This table covers 12 crystals that contain oxygen. For each, it gives the electronic permittivity, mean nearest-neighbour distance, static permittivity and band gap. We calculated them with PBEsol in the unnamed code.

| crystal | electronic relative permittivity | mean nearest-neighbour distance (Å) | static relative permittivity | band gap (eV) |
|---|---|---|---|---|
| BeO (zinc blende) | 3.139 | 1.6450 | 7.03 | 6.7 |
| Si3SnO8 (C2) | 2.542 | 1.6497 | 4.79 | 3.5 |
| ScGaSiGeO7 (P1) | 3.739 | 1.7486 | 11.31 | 3.9 |
| SrO2 (I4/mmm) | 3.368 | 1.8421 | 14.66 | 2.8 |
| ThGeO4 (I4_1/a) | 4.501 | 1.8779 | 19.93 | 4.1 |
| SnO2 (I-42d) | 3.031 | 1.9519 | 5.81 | 2.4 |
| HfSnO4 (Cm) | 4.057 | 1.9903 | 11.16 | 2.6 |
| TaBiO4 (P2/c) | 6.326 | 2.0058 | 41.74 | 2.8 |
| ZrO2 (P4_2/nmc) | 5.588 | 2.0737 | 51.67 | 4.0 |
| LaAgO2 (P6_3/mmc) | 4.945 | 2.1155 | 11.83 | 3.0 |
| K2TaSbO6 (Fm-3m) | 4.590 | 2.1494 | 20.29 | 2.6 |
| Ba2ZrSnO6 (Fm-3m) | 4.681 | 2.2423 | 28.62 | 4.2 |

The electronic permittivity and the mean nearest-neighbour distance tend to rise together. A higher electronic permittivity usually goes with a larger mean nearest-neighbour distance. ScGaSiGeO7 and SnO2 go against this trend. ScGaSiGeO7 has the higher electronic permittivity of the two, 3.739 against 3.031. Yet its mean nearest-neighbour distance is smaller: 1.7486 Å against 1.9519 Å. The mean nearest-neighbour distance is largest for Ba2ZrSnO6, at 2.2423 Å. It is smallest for BeO, at 1.6450 Å.